The table lists density and bulk modulus for 18 crystals that contain arsenic. All values were calculated with PBE+D4 in CP2K.

| crystal | density (g/cm³) | bulk modulus (GPa) |
|---|---|---|
| As2Te3 (C2/m) | 6.293 | 35 |
| As2Te2Se (R-3m) | 6.222 | 44 |
| LaAs (rock salt) | 6.118 | 70 |
| AlBBiAs (P3m1) | 6.108 | 72 |
| As2Se3 (C2/m) | 5.568 | 34 |
| InAs (zinc blende) | 5.459 | 54 |
| In3SbAsP (Cm) | 5.332 | 52 |
| In4SbAsP2 (P-4m2) | 5.181 | 55 |
| In3AsP2 (I-4m2) | 4.981 | 61 |
| AlGaSbAs (R3m) | 4.673 | 59 |
| Al3BSb2As2 (Amm2) | 4.332 | 70 |
| Al2SbAs (P-4m2) | 4.013 | 62 |
| Al2SbAs (P3m1) | 4.009 | 61 |
| Al3BAs4 (P-43m) | 3.996 | 81 |
| Al6Sb2As3P (Cm) | 3.756 | 68 |
| Al2AsP (R3m) | 3.087 | 80 |
| Al3AsP2 (Imm2) | 2.857 | 83 |
| Al3AsP2 (I-4m2) | 2.856 | 83 |

Where the bulk modulus is higher, the density is usually lower. Against this trend, the density of AlBBiAs (6.108 g/cm³) is higher than that of AlGaSbAs (4.673 g/cm³), even though the bulk modulus of AlBBiAs (72 GPa) is higher than that of AlGaSbAs (59 GPa). The tendency is also broken by LaAs and In4SbAsP2. The bulk modulus of LaAs is higher than that of In4SbAsP2 (70 GPa compared with 55 GPa), yet LaAs shows a higher density (6.118 g/cm³ compared with 5.181 g/cm³).